Crystals that contain phosphorus: band gap, maximum zone-centre phonon frequency without LO shift and mean nearest-neighbour distance

For each of 12 crystals that contain phosphorus, band gap, maximum zone-centre phonon frequency without LO shift and mean nearest-neighbour distance are given. These were obtained with PBEsol, run in the unnamed code.

| crystal | structure | band gap (eV) | max. phonon at Γ, no LO shift (cm⁻¹) | mean nearest-neighbour distance (Å) |
|---|---|---|---|---|
| BP | zinc blende | 1.114 | 810.9 | 1.96 |
| Al2In4PN5 | P3m1 | 0.000 | 708.2 | 2.08 |
| InBP2 | P3m1 | 0.000 | 700.0 | 2.12 |
| Al2GaInP4 | R3m | 1.179 | 455.9 | 2.38 |
| Ga4SbP3 | R3m | 0.000 | 364.2 | 2.38 |
| Al3In2As3P2 | R3m | 0.825 | 424.4 | 2.46 |
| NaSnP | P6_3mc | 0.565 | 318.1 | 2.71 |
| In2AsP | R-3m | 0.000 | 210.0 | 2.76 |
| Lu4As3P | Pm-3m | 0.000 | 255.2 | 2.78 |
| Ca3Ag3Bi2P | P-6 | 0.000 | 242.0 | 2.83 |
| Ba2Ag2BiP | P-6m2 | 0.000 | 166.4 | 2.96 |
| K4PI | R-3m | 0.000 | 215.6 | 3.24 |

Where the maximum zone-centre phonon frequency without LO shift is higher, the mean nearest-neighbour distance is usually smaller. Against this trend, the mean nearest-neighbour distance of Ca3Ag3Bi2P (2.83 Å) is larger than that of In2AsP (2.76 Å), even though the maximum zone-centre phonon frequency without LO shift of Ca3Ag3Bi2P (242.0 cm⁻¹) is higher than that of In2AsP (210.0 cm⁻¹).